This brief collects calculated values of volume per atom, formation energy and minimum direct gap for 15 crystals of space group Fm-3m. All calculations were done with PBEsol in VASP.

| crystal | volume per atom (Å³) | formation energy (eV/atom) | minimum direct gap (eV) |
|---|---|---|---|
| K2ScCuI6 | 36.071 | -1.2051 | 1.70 |
| K2TlBiCl6 | 35.561 | -1.3497 | 1.71 |
| Rb2SnBr6 | 33.341 | -1.3623 | 1.12 |
| Cs2AgPCl6 | 26.147 | -1.2017 | 1.90 |
| Cs2GaAgCl6 | 26.055 | -1.4148 | 0.72 |
| Na6S2ClO8F | 14.184 | -2.0005 | 4.83 |
| CaMoPb2O6 | 14.024 | -1.8943 | 1.75 |
| Sr2TaInO6 | 13.617 | -2.7505 | 4.21 |
| Sr2NbInO6 | 13.568 | -2.6938 | 3.74 |
| Mg2ZrHfO6 | 13.331 | -2.6563 | 0.78 |
| Ba2ZnMoO6 | 13.246 | -2.4832 | 2.38 |
| Ba2TaAlO6 | 12.638 | -3.1171 | 3.57 |
| Sr2VInO6 | 12.559 | -2.5263 | 1.74 |
| SrCaTi2O6 | 11.599 | -3.2480 | 1.83 |
| Ca2AlSbO6 | 11.229 | -2.6010 | 2.68 |

As a rule, the volume per atom is larger where the formation energy is higher, though the trend is not strict. For Sr2VInO6 and Sr2TaInO6, the relation is reversed. The formation energy of Sr2VInO6 is higher (-2.5263 eV/atom against -2.7505 eV/atom), but its volume per atom is smaller (12.559 Å³ against 13.617 Å³). The 10 crystals that contain oxygen have a mean formation energy of -2.5971 eV/atom, while the others have a mean of -1.3067 eV/atom. Replacing one element by the next in its group lowers the formation energy every time in this series: Sr2VInO6 -2.5263 eV/atom, Sr2NbInO6 -2.6938 eV/atom, Sr2TaInO6 -2.7505 eV/atom. The highest formation energy in the table belongs to Cs2AgPCl6, at -1.2017 eV/atom, and the lowest to SrCaTi2O6, at -3.2480 eV/atom.